Here we have 6 films that contain vanadium, and for each one the electron affinity, surface energy, minimum direct gap and mean nearest-neighbour distance were calculated with PBEsol, using VASP.

| crystal | crystal structure | film | electron affinity (eV) | surface energy (J/m²) | minimum direct gap (eV) | mean nearest-neighbour distance (Å) |
|---|---|---|---|---|---|---|
| V2CdO6(010) | C2/m | 3.6 Å | 4.910 | 0.4 | 2.50 | 1.74 |
| LuVO4(110) | I4_1/amd | 9.9 Å | 5.034 | 0.9 | 2.67 | 1.79 |
| TaVO5(010) | P2_1/m | 9.3 Å | 5.287 | 0.7 | 1.10 | 1.79 |
| V2Cd2O7(110) | C2/m | 16.3 Å | 4.674 | 0.5 | 2.64 | 1.80 |
| VSbO4(100) | I-4m2 | 3.9 Å | 4.401 | -0.2 | 2.45 | 1.80 |
| BiVO4(110) | I4_1/amd | 10.3 Å | 5.192 | 0.5 | 2.52 | 1.81 |

If you run down the column, LuVO4(110) has the highest surface energy at 0.9 J/m², and VSbO4(100) has the lowest at -0.2 J/m². The electron affinity and the surface energy go the same way on the whole, in that the larger the one, the higher the other, as a rule rather than without fail. An exception is V2CdO6(010): its electron affinity is larger than that of V2Cd2O7(110) (4.910 eV against 4.674 eV), yet its surface energy is lower (0.4 J/m² against 0.5 J/m²).